ABINIT 10.8.3 calculations with PBE gave the minimum direct gaps of the 12 crystals of space group P-3m1 in the table. Geometries come from an earlier relaxation with PBEsol. The mean atomic mass follows directly from each formula and is not an output of the calculations.

```
crystal      minimum direct gap (eV)  mean atomic mass (u)
CaCd2P2                          1.0                  65.4
ScGaCu2O4                        1.5                  38.2
Rb4TiPtBr12                      1.3                  85.8
Al2InN3                          2.9                  35.1
La2O3                            4.0                  65.2
Hf2SnO6                          3.2                  63.5
YInN2                            1.1                  57.9
Sc2InN3                          2.2                  41.1
SrCd2As2                         0.3                  92.5
GaInCu2O4                        1.0                  47.0
ZrHf2O6                          3.8                  60.5
Si2Ge                            1.0                  42.9
```

Here the minimum direct gap gives no clear indication of the mean atomic mass. La2O3 has the largest minimum direct gap in the table (4.0 eV), and SrCd2As2 has the smallest minimum direct gap (0.3 eV). If the table is split, the 5 crystals that contain oxygen come to a mean minimum direct gap of 2.7 eV, the rest to 1.4 eV.